### Films with (001) faces that contain selenium, surface energy, band gap, mean nearest-neighbour distance and electron affinity from calculation

For 8 films with (001) faces that contain selenium, surface energy, band gap, mean nearest-neighbour distance and electron affinity were computed at the PBEsol level using GPAW and are summarized in the table.

```
crystal          crystal structure    film  surface energy (J/m²)  band gap (eV)  mean nearest-neighbour distance (Å)  electron affinity (eV)
LuAgSe2(001)            P2_12_12_1   6.7 Å                  0.466           2.04                               2.5665                    4.04
CaSe(001)                rock salt  11.8 Å                  0.431           2.08                               2.9066                    2.73
MgSe(001)                rock salt   8.2 Å                  0.428           1.86                               2.6687                    3.53
BaSe(001)                rock salt  16.4 Å                  0.329           1.73                               3.2386                    2.54
BaTiAg2Se4(001)               I222   4.2 Å                  0.294           1.58                               2.5461                    4.05
RbBSe3(001)                 P2_1/c   8.9 Å                  0.289           1.63                               2.2949                    2.98
PbSe(001)                rock salt  15.5 Å                  0.260           0.54                               2.9300                    3.88
CsBSe3(001)                 P2_1/c   5.9 Å                  0.239           1.61                               2.2967                    2.97
```

Among the listed crystals, band gap is largest for CaSe(001) (2.08 eV) and smallest for PbSe(001) (0.54 eV). A larger band gap is mostly accompanied by a higher surface energy. CaSe(001) deviates from this trend: its band gap (2.08 eV) exceeds that of LuAgSe2(001) (2.04 eV), yet its surface energy (0.431 J/m²) is lower than that of LuAgSe2(001) (0.466 J/m²).